Here are calculated lattice parameter a and density for 9 crystals of space group Pm-3m that contain oxygen. The calculations were done with LDA in VASP. I took the mean atomic mass straight from the formula, not from the calculations.

| crystal | a (Å) | density (g/cm³) | mean atomic mass (u) |
|---|---|---|---|
| Li3ClO | 3.76 | 2.2 | 14.45 |
| Mg3SiO | 4.14 | 2.7 | 23.40 |
| Na3BrO | 4.45 | 3.1 | 32.97 |
| Rb3ClO | 5.28 | 3.5 | 61.57 |
| Mg3SnO | 4.28 | 4.4 | 41.52 |
| CuO4 | 3.57 | 4.7 | 25.51 |
| TiO | 4.00 | 5.0 | 31.93 |
| Sr3SnO | 5.03 | 5.2 | 79.51 |
| Ca3PbO | 4.74 | 5.4 | 68.69 |

- Of all entries, Rb3ClO has the largest lattice parameter a, at 5.28 Å, and CuO4 has the smallest, at 3.57 Å.
- I see a general tendency for a larger lattice parameter a to go with a higher mean atomic mass.
- One case against the trend: for Li3ClO the lattice parameter a is 3.76 Å and the mean atomic mass is 14.45 u, for CuO4 the lattice parameter a is 3.57 Å and the mean atomic mass is 25.51 u. The larger lattice parameter a here comes with the lower mean atomic mass.